Consider the following 11 crystals that contain selenium. Their minimum direct gaps were calculated using CP2K 2026.2 at the rev-vdW-DF2 level, and the results are given in the table. Before these calculations were made, each structure was relaxed using PBE+D3(BJ). The mean atomic mass listed here is fixed by the formula and is not part of the computed data.

\begin{tabular}{lrr}
\hline
crystal & minimum direct gap (eV) & mean atomic mass (u) \\
\hline
WSe3 (P4/ncc) & 0.38 & 105 \\
ZnSnSe2 (R3m) & 0.51 & 86 \\
GaSe (R3m) & 0.63 & 74 \\
Hf5Se4S6 (Cm) & 0.71 & 93 \\
ZrHf2Se5S (P3m1) & 0.90 & 97 \\
W4Se7S (P3m1) & 1.12 & 110 \\
Mo2Se3S (P3m1) & 1.19 & 77 \\
Mo5Te3Se7 (Cm) & 1.23 & 94 \\
Mo2SeS3 (Cm) & 1.49 & 61 \\
WSe2 (P6\_3/mmc) & 1.57 & 114 \\
Al4Se3S (P3m1) & 2.16 & 47 \\
\hline
\end{tabular}

The minimum direct gap is largest for Al4Se3S (2.16 eV) and smallest for WSe3 (0.38 eV). Knowing the mean atomic mass of a crystal in this table tells us little about its minimum direct gap.